Calculated shear modulus, transverse speed of sound and Poisson's ratio of crystals of four elements

Listed below are the shear modulus, transverse speed of sound and Poisson's ratio of 10 crystals of four elements. All values were calculated at the Stillinger-Weber level, with LAMMPS 22 Jul 2025 used throughout.

```json
[
  {"crystal": "Cd2Hg3Te4Se (Cm)", "shear modulus (GPa)": 17.6, "transverse speed of sound (km/s)": 1.559, "Poisson's ratio": 0.32},
  {"crystal": "Cd3Hg2Te3Se2 (R3m)", "shear modulus (GPa)": 20.0, "transverse speed of sound (km/s)": 1.717, "Poisson's ratio": 0.31},
  {"crystal": "Cd4HgTe4Se (R3m)", "shear modulus (GPa)": 20.2, "transverse speed of sound (km/s)": 1.789, "Poisson's ratio": 0.30},
  {"crystal": "Cd4HgTe3Se2 (R3m)", "shear modulus (GPa)": 21.8, "transverse speed of sound (km/s)": 1.860, "Poisson's ratio": 0.30},
  {"crystal": "Cd4HgTe3Se2 (Imm2)", "shear modulus (GPa)": 21.8, "transverse speed of sound (km/s)": 1.859, "Poisson's ratio": 0.30},
  {"crystal": "ZnCd4Te3Se2 (Imm2)", "shear modulus (GPa)": 23.2, "transverse speed of sound (km/s)": 2.000, "Poisson's ratio": 0.29},
  {"crystal": "CdHgSeS (I-4m2)", "shear modulus (GPa)": 28.1, "transverse speed of sound (km/s)": 2.054, "Poisson's ratio": 0.29},
  {"crystal": "ZnCd3Te2S2 (Cmm2)", "shear modulus (GPa)": 27.8, "transverse speed of sound (km/s)": 2.269, "Poisson's ratio": 0.29},
  {"crystal": "Zn3Cd3Se2S4 (P3m1)", "shear modulus (GPa)": 37.0, "transverse speed of sound (km/s)": 2.743, "Poisson's ratio": 0.28},
  {"crystal": "ZnCd3TeSe3 (P3m1)", "shear modulus (GPa)": 28.8, "transverse speed of sound (km/s)": 2.246, "Poisson's ratio": 0.27}
]
```

- Crystals with a higher shear modulus tend to have a lower Poisson's ratio.
- Not every pair fits. For Zn3Cd3Se2S4 the shear modulus is 37.0 GPa and the Poisson's ratio is 0.28. For ZnCd3TeSe3 they are 28.8 GPa and 0.27. The Poisson's ratio of Zn3Cd3Se2S4 is higher, although its shear modulus is higher.
- The shear modulus ranges from 17.6 GPa for Cd2Hg3Te4Se to 37.0 GPa for Zn3Cd3Se2S4.
- A mean shear modulus of 31.0 GPa is obtained for the 3 crystals that contain sulfur, compared with 21.9 GPa for the rest.